This table contains calculated values of density and lattice parameter a for 7 crystals of space group Pmma that contain palladium. All calculations were done in GPAW using PBE.

```
crystal    density (g/cm³)   a (Å)
Ni3PdSiGe              8.4  5.0059
CuPdSn2                8.4  5.4516
Co3PdSiGe              8.6  4.9541
PdIr3SiGe             14.9  5.4940
TiPd                   8.1  4.5889
PdPt3SiGe             14.2  5.6447
Pd2SiGe                8.5  4.8986
```

Crystals with a larger lattice parameter a mostly also have a higher density. CuPdSn2 has a larger lattice parameter a than Co3PdSiGe (5.4516 Å against 4.9541 Å), but its density is lower (8.4 g/cm³ against 8.6 g/cm³).